# Computed Debye temperature, bulk modulus and density for crystals that contain zinc

Using PET-OMAD-S+D3(BJ) as implemented in UPET 0.3.1, we computed the Debye temperature, bulk modulus and density of 11 crystals that contain zinc. The table below summarizes these values.

| crystal | elastic Debye temperature (K) | bulk modulus (GPa) | density (g/cm³) |
|---|---|---|---|
| Zn2GeSnN4 (Pc) | 498 | 163.6 | 6.49 |
| Zn6AlGa2BN8 (P1) | 356 | 103.9 | 4.86 |
| Zn3AlGaN4 (Cc) | 342 | 101.3 | 4.65 |
| ZnSiAsP (P-4) | 411 | 86.1 | 4.26 |
| ZnSe (P6_222) | 297 | 77.0 | 6.17 |
| MgZn2CdS4 (Pm) | 291 | 69.9 | 3.96 |
| Mg3ZnCd4S8 (Pm) | 246 | 64.0 | 3.89 |
| MgZn5Te3S3 (P3m1) | 257 | 61.9 | 4.94 |
| ZnCdSe2 (P3m1) | 209 | 60.0 | 5.72 |
| Zn2Cd2Te3Se (C2) | 190 | 52.0 | 5.99 |
| ZnIn2Se4 (Ama2) | 211 | 40.2 | 5.76 |

The values of the bulk modulus span from 40.2 GPa, found for ZnIn2Se4, to 163.6 GPa, found for Zn2GeSnN4. The bulk modulus and the Debye temperature largely move together, so a higher bulk modulus mostly comes with a higher Debye temperature. The trend does not hold for Zn6AlGa2BN8 and ZnSiAsP. Although the bulk modulus of Zn6AlGa2BN8, 103.9 GPa, is higher than that of ZnSiAsP, 86.1 GPa, its Debye temperature is lower, at 356 K against 411 K.